For 8 films with (100) faces, the electron affinity, band gap and ionisation energy were calculated with r2SCAN, using VASP 6.6.1. The results are given in the following table. Before these calculations, the structures were relaxed with PBE, which is not the method used here.

| crystal | crystal structure | film | electron affinity (eV) | band gap (eV) | ionisation energy (eV) |
|---|---|---|---|---|---|
| In5AsP4(100) | I-4m2 | 8.5 Å | 3.972 | 1.397 | 5.369 |
| SnO2(100) | rutile | 9.7 Å | 6.478 | 1.983 | 8.461 |
| AuPS4(100) | I-4 | 16.4 Å | 5.566 | 0.355 | 5.921 |
| NbVO5(100) | Pmn2_1 | 5.6 Å | 5.138 | 2.440 | 7.578 |
| TiSiO4(100) | Pmn2_1 | 8.5 Å | 4.011 | 2.549 | 6.560 |
| Cs2SnCl6(100) | Fm-3m | 3.8 Å | 3.845 | 3.450 | 7.295 |
| RuGeS(100) | Pmn2_1 | 5.9 Å | 4.460 | 0.213 | 4.673 |
| SiSn(100) | Pmm2 | 6.4 Å, H-capped | 3.268 | 1.588 | 4.856 |

The data show that a higher ionisation energy is usually found alongside a larger band gap. An exception is found in TiSiO4(100) and SnO2(100): the band gap of TiSiO4(100) is larger (2.549 eV against 1.983 eV), but its ionisation energy of 6.560 eV is lower than the 8.461 eV of SnO2(100). The 3 crystals that contain tin have a mean band gap of 2.340 eV. The others have a mean of 1.391 eV.